### Calculated electron affinity, band gap and ionisation energy of films with (110) faces

The table lists the electron affinity, band gap and ionisation energy of 10 films with (110) faces. We calculate all values with HSE06@PBE in GPAW. All calculations use structures that we first relax with PBEsol.

```
crystal         crystal structure                    film  electron affinity (eV)  band gap (eV)  ionisation energy (eV)
AlGaInAs3(110)             C222_1                  11.0 Å                     4.1           0.72                     4.8
Pb5TeS4(110)                 I4/m                  20.1 Å                     3.5           1.03                     4.5
Sn7Se5S2(110)                C2/m                   8.1 Å                     3.8           1.23                     5.0
SnS(110)                     Pnma                   5.6 Å                     4.1           1.33                     5.5
AlGaInP3(110)              C222_1                   5.3 Å                     3.3           1.68                     5.0
BeTe(110)             zinc blende                   5.9 Å                     4.0           1.82                     5.8
SnC(110)              zinc blende         8.9 Å, H-capped                     2.4           2.52                     5.0
CdS(110)              zinc blende                   6.2 Å                     3.8           2.68                     6.5
NaBr(110)               rock salt                  16.7 Å                     2.0           4.82                     6.8
ZrO2(110)                       –  7 Å, Zr at the surface                     1.9           5.21                     7.1
```

The ionisation energy and the band gap follow a common trend: where the ionisation energy is higher, the band gap is usually larger too. SnS(110) and SnC(110) illustrate a departure: the ionisation energy is 5.5 eV for SnS(110) and 5.0 eV for SnC(110), but the band gap of SnS(110) (1.33 eV) is smaller than that of SnC(110) (2.52 eV). With 5.21 eV, ZrO2(110) reaches the largest band gap of the set. AlGaInAs3(110) marks the other end with 0.72 eV.